The table below lists the mean nearest-neighbour distance and surface energy of 9 films with (001) faces, calculated with MACE-MPA-0 in MACE 0.3.16.

| crystal | crystal structure | film | mean nearest-neighbour distance (Å) | surface energy (J/m²) |
|---|---|---|---|---|
| VB(001) | Cmcm | 7.4 Å | 1.967 | 3.888 |
| FeGe(001) | P2_13 | 4.7 Å | 2.357 | 1.194 |
| TiRuO4(001) | P2_1/c | 7.3 Å | 1.913 | 1.106 |
| BaAg2SnS4(001) | I222 | 12.5 Å | 2.549 | 0.242 |
| Pt(001) | fcc | 17.9 Å | 2.793 | 2.037 |
| GeO2(001) | rutile | 4.3 Å | 1.815 | 1.981 |
| NiS2(001) | Pa-3 | 8.3 Å | 2.180 | 0.209 |
| Al(001) | fcc | 16.1 Å | 2.854 | 0.997 |
| Ir(001) | fcc | 17.3 Å | 2.689 | 2.852 |

Al(001) shows the largest mean nearest-neighbour distance in the set, 2.854 Å, while the smallest mean nearest-neighbour distance, 1.815 Å, is found for GeO2(001). No consistent tendency in the surface energy can be read from the mean nearest-neighbour distance for this set of crystals.